**Maximum atomic spin moment and mean nearest-neighbour distance of crystals that contain nitrogen**

This table gives calculated maximum atomic spin moment and mean nearest-neighbour distance for 11 crystals that contain nitrogen. The method is PBEsol, and the calculations were done in the unnamed code. Unlike the other columns, the mean atomic mass needs no calculation. The formula fixes it.

```
crystal           max. spin moment of an atom (μB)  mean nearest-neighbour distance (Å)  mean atomic mass (u)
Ti3CrN4 (C2/m)                                 1.3                               2.0446                  31.5
HfCrCN (P3m1)                                  1.5                               2.1368                  64.1
MnAg2N2 (P-3m1)                                2.2                               2.1641                  59.7
Cr4C3N (Pm-3m)                                 1.3                               2.0237                  32.3
ZrCoN2Cl (F222)                                1.7                               1.9854                  42.7
Sr3MnN3 (P6_3/m)                               0.9                               2.1078                  51.4
NbRu2N3 (I4/mmm)                               0.3                               2.0913                  56.2
TiVCN (P3m1)                                   0.2                               2.0909                  31.2
NbCrWN3 (R32)                                  1.3                               2.1214                  61.8
Ho3ScN4 (Pm-3m)                                3.9                               2.3638                  74.5
Gd2I2NCl (P-4m2)                               6.8                               2.8595                 103.0
```

At one end of the mean nearest-neighbour distance column stands Gd2I2NCl with 2.8595 Å. At the other end stands ZrCoN2Cl with 1.9854 Å. As a rule here, the mean nearest-neighbour distance is larger in crystals whose mean atomic mass is higher. ZrCoN2Cl and TiVCN go against this. Although ZrCoN2Cl has the higher mean atomic mass of the two (42.7 u and 31.2 u), its mean nearest-neighbour distance of 1.9854 Å is smaller than the 2.0909 Å of TiVCN.